## The effective hole mass and formation energy of crystals that contain beryllium

In this example, Quantum ESPRESSO and PBEsol were used to calculate the effective hole mass and formation energy for 7 crystals that contain beryllium, and the results are collected in the table below.

```
crystal     structure  hole mass (mₑ)  formation energy (eV/atom)
Mg3BeC2         Pn-3m             0.4                        0.36
BeCdF4           Cmmm             1.4                       -2.48
BeSe         wurtzite             0.4                       -0.81
Be3Cd3SeS5       P3m1             0.6                       -0.71
VBe2BO6            R3             1.8                       -2.39
Mg3BeO4          P3m1             3.2                       -2.59
RbBe2BO3F2        R32             2.5                       -2.88
```

- Splitting the table into two groups helps. Those that contain oxygen, 3 crystals in all, average 2.5 mₑ in effective hole mass, compared with 0.7 mₑ for the rest.
- Next, compare effective hole mass and formation energy. In this table, a larger effective hole mass usually goes along with a lower formation energy.
- Looking closely, Be3Cd3SeS5 and BeSe do not fit the pattern. The effective hole mass is 0.6 mₑ for Be3Cd3SeS5 and 0.4 mₑ for BeSe, while the formation energy is -0.71 eV/atom for Be3Cd3SeS5 and -0.81 eV/atom for BeSe, so the formation energy of Be3Cd3SeS5 is higher.